For 7 crystals that contain sulfur, the table reports the densities of states at the Fermi level. These are calculated values: VASP was used with rev-vdW-DF2 throughout. The calculations use structures that had first been relaxed with PBE+D3(BJ). The column with the mean atomic mass is derived from the formula of each crystal rather than calculated.

| crystal | structure | mean atomic mass (u) | DOS at the Fermi level (states/eV per atom) |
|---|---|---|---|
| NbS2 | R3m | 52.3 | 0.910 |
| TiMoSe2S2 | P-6m2 | 61.0 | 0.229 |
| NbMoSe2S2 | P-6m2 | 68.5 | 0.513 |
| MoSnSe2S2 | P-6m2 | 72.8 | 0.292 |
| InS | NiAs type | 73.4 | 0.316 |
| InS | P6_3/mmc | 73.4 | 0.549 |
| TaS2 | R3m | 81.7 | 0.781 |

In this table, the mean atomic mass and the density of states at the Fermi level show no clear relation to each other. The highest density of states at the Fermi level in the table belongs to NbS2, at 0.910 states/eV per atom. The lowest belongs to TiMoSe2S2, at 0.229 states/eV per atom.